### Crystals that contain nickel: mean nearest-neighbour distance, formation energy and density

We look at the mean nearest-neighbour distance, formation energy and density of 9 crystals that contain nickel. The numbers are calculated, not measured. The method is HSE06, and the program is VASP. The column for mean atomic mass comes from the chemical formula alone.

| crystal | structure | mean nearest-neighbour distance (Å) | formation energy (eV/atom) | density (g/cm³) | mean atomic mass (u) |
|---|---|---|---|---|---|
| TiNiGe | half-Heusler | 2.43 | -0.765 | 6.76 | 59.7 |
| Ni3Sn | Cu3Au type | 2.61 | -0.181 | 9.79 | 73.7 |
| BaNiO2 | Cmcm | 2.08 | -2.076 | 6.02 | 57.0 |
| Ba3SrNi4O8 | Imm2 | 2.07 | -2.072 | 5.84 | 53.9 |
| SrNiO2 | Cmcm | 2.04 | -2.083 | 5.29 | 44.6 |
| Ni3PtSi8 | Pm-3m | 2.36 | -0.367 | 6.01 | 49.7 |
| Cs2NiBrCl5 | I4mm | 2.57 | -1.245 | 3.38 | 64.6 |
| Ni2Si | antifluorite | 2.27 | -0.385 | 6.69 | 48.5 |
| BaSr3Ni4O8 | Imm2 | 2.05 | -2.075 | 5.47 | 47.7 |

The formation energy is highest for Ni3Sn (-0.181 eV/atom). It is lowest for SrNiO2 (-2.083 eV/atom). Crystals with a larger mean nearest-neighbour distance mostly have a higher formation energy as well. This is a tendency, not a strict rule. An exception appears with Cs2NiBrCl5 and Ni3PtSi8. Of the two, Cs2NiBrCl5 has the larger mean nearest-neighbour distance: 2.57 Å versus 2.36 Å. Its formation energy, however, is lower: -1.245 eV/atom versus -0.367 eV/atom.